Films with (010) faces that contain nitrogen and their calculated mean nearest-neighbour distance, minimum direct gap and ionisation energy

The following table reports calculated values of the mean nearest-neighbour distance, minimum direct gap and ionisation energy for 11 films with (010) faces that contain nitrogen, obtained at the PBEsol level in VASP.

```
crystal          crystal structure                     film  mean nearest-neighbour distance (Å)  minimum direct gap (eV)  ionisation energy (eV)
Al3SbPN(010)                    Cm                    7.3 Å                                2.073                    0.987                   5.023
ScAlGaN3(010)                 Imm2                    4.3 Å                                2.067                    2.003                   4.457
B4PN3(010)                      Cm                    5.2 Å                                1.512                    1.442                   5.610
AlGaInN3(010)                   Cm                   14.7 Å                                1.922                    1.243                   5.298
Al2In2AsN3(010)                 Cm                    7.0 Å                                1.987                    0.932                   5.234
ScAlN2(010)                   Pmmn                    6.5 Å                                2.076                    1.143                   4.027
AlGaIn4N6(010)                  Cm                   15.3 Å                                1.986                    0.676                   5.281
AlB3P2N2(010)                   Cm                    6.1 Å                                1.648                    1.038                   4.813
Si2GeN4(010)                P2_1/m                    4.5 Å                                1.700                    0.786                   5.949
ScGa2InN4(010)                   –  12 Å, Sc at the surface                                1.984                    1.017                   3.528
InAlN2(010)                 Pmc2_1                   17.3 Å                                1.946                    1.164                   5.207
```

Across the table, the ionisation energy and the minimum direct gap appear largely unrelated.